For 9 crystals of space group P3m1 I computed the Drude plasma energy and c-axis product of resistivity and mean free path with r2SCAN in the unnamed plane-wave code. The table gives the results. I list the mean atomic mass for reference. It comes from the formula, not from the calculations.

| crystal | Drude plasma energy (eV) | mean atomic mass (u) | c-axis product of resistivity and mean free path (×10⁻¹⁶ Ω m²) |
|---|---|---|---|
| NiTeSe | 4.350 | 88 | 16.55 |
| TaNbN | 6.008 | 96 | 8.09 |
| NbW2CN2 | 4.300 | 83 | 17.82 |
| CuAgIrRu | 6.294 | 116 | 14.00 |
| TaVC | 2.969 | 81 | 20.79 |
| PdTeSe | 4.700 | 104 | 17.84 |
| In2CuAg | 8.115 | 100 | 10.05 |
| NbVCN | 4.417 | 42 | 10.51 |
| PtTeSe | 2.473 | 134 | 34.69 |

Broadly, the c-axis product of resistivity and mean free path falls as the Drude plasma energy rises across the table, though not in every case. PdTeSe and NiTeSe go against this. PdTeSe has the higher Drude plasma energy of the two (4.700 eV against 4.350 eV), but its c-axis product of resistivity and mean free path of 17.84 ×10⁻¹⁶ Ω m² is larger than the 16.55 ×10⁻¹⁶ Ω m² of NiTeSe.